## Calculated band gap and energy above the bulk of sheets that contain aluminium

The 9 sheets that contain aluminium in the table below are compared by their band gap and energy above the bulk, which were computed with GPAW 26.7.0 at the PBE+D3(BJ) level.

```
crystal                form  band gap (eV)  energy above the bulk (J/m²)
NbAlTe4            2 layers          0.000                         0.522
VAlSe4         single layer          0.000                         0.495
Al2SbAs            2 layers          0.000                         0.452
NbAlAs2Br2     single layer          0.491                         0.362
Al2In2Te3Se3   single layer          0.000                         0.329
AlGa2In3Se3S3  single layer          1.329                         0.323
AlGaIn2Se6         2 layers          1.084                         0.305
Al2SeS         single layer          2.066                         0.278
AlClO              3 layers          5.802                         0.236
```

In most cases, the crystals with a higher energy above the bulk are the ones whose band gap is smaller, so the two properties tend to change in opposite directions. Not all crystals fit this pattern, as the case of NbAlAs2Br2 and Al2In2Te3Se3 shows: the energy above the bulk of NbAlAs2Br2 is higher (0.362 J/m² against 0.329 J/m²), while its band gap is larger (0.491 eV against 0.000 eV).